Below are the calculated gap between filled and empty levels and defect formation energy of 8 point defects in crystals that contain sulfur. All values were obtained with r2SCAN+D3(BJ) in VASP.

```
crystal     crystal structure                                            defect  gap between filled and empty levels (eV)  defect formation energy (eV)
WMo3Se6S2                  Cm        Mo vacancy (site 3 of 3), cell of 23 atoms                                       0.0                          5.34
WMo3TeS7                 P3m1                  H interstitial, cell of 37 atoms                                       0.0                          0.87
ScTaS6                     Pm                      Sc vacancy, cell of 31 atoms                                       0.0                          7.17
Al4TeSeS2                P3m1         S vacancy (site 2 of 2), cell of 71 atoms                                       0.5                          4.50
W2Mo2Se3S5               P3m1         S vacancy (site 5 of 5), cell of 35 atoms                                       0.5                          3.68
Sn4SeS7                    Pm        Sn vacancy (site 3 of 4), cell of 23 atoms                                       0.6                          4.62
WMo3S8                   Pmm2  W-on-Mo antisite (site 2 of 3), cell of 24 atoms                                       1.0                          0.20
Zr2HfS6                 P-3m1               Hf-on-Zr antisite, cell of 36 atoms                                       1.2                         −0.08
```

- The gap between filled and empty levels is mostly smaller where the defect formation energy is higher, though not in every case.
- The tendency does not hold for the Sn vacancy in Sn4SeS7 and the H interstitial in WMo3TeS7. The defect formation energy of the Sn vacancy in Sn4SeS7 is higher, 4.62 eV against 0.87 eV, but its gap between filled and empty levels, 0.6 eV, is larger than that of the H interstitial in WMo3TeS7, 0.0 eV.
- Of the crystals listed, the Sc vacancy in ScTaS6 has the highest defect formation energy (7.17 eV) and the Hf-on-Zr antisite in Zr2HfS6 the lowest defect formation energy (−0.08 eV).

Only neutral defects are treated, and atoms removed or added are taken from or given to the pure elements.